Calculated interlayer binding energy, layer spacing and mean nearest-neighbour distance of sheets that contain arsenic

The table lists the interlayer binding energy, layer spacing and mean nearest-neighbour distance of 7 sheets that contain arsenic, calculated with PBE+D3(BJ) in VASP.

```
crystal                             form  binding energy of the two layers (J/m²)  layer spacing (Å)  mean nearest-neighbour distance (Å)
BiAsTeSe2           parallel, Te over Bi                                    0.385             9.7887                               2.8329
SbAsTeSe2        turned 180°, Se over Se                                    0.236            10.4588                               2.7720
ZrAsBr              parallel, As over As                                    0.365             6.2439                               2.6902
Cd2AsI            turned 180°, I over As                                    0.193             7.9002                               2.6888
Cd2AsBr             parallel, Cd over Cd                                    0.279             6.8668                               2.6473
VAsBr      turned 180°, As over a hollow                                    0.575             6.1632                               2.5057
Zn2AsBr             parallel, Br over Zn                                    0.287             6.8137                               2.4460
```

- With 10.4588 Å, the layer spacing of SbAsTeSe2 is the largest in the set. With 6.1632 Å, that of VAsBr is the smallest.
- In general, the layer spacing is larger where the mean nearest-neighbour distance is larger.
- One deviation concerns ZrAsBr and Cd2AsBr: with 2.6902 Å against 2.6473 Å, ZrAsBr has the larger mean nearest-neighbour distance, yet its layer spacing, 6.2439 Å, is smaller than the 6.8668 Å of Cd2AsBr.
- For the 4 crystals that contain bromine, the mean layer spacing is 6.5219 Å. For the remaining crystals it is 9.3826 Å.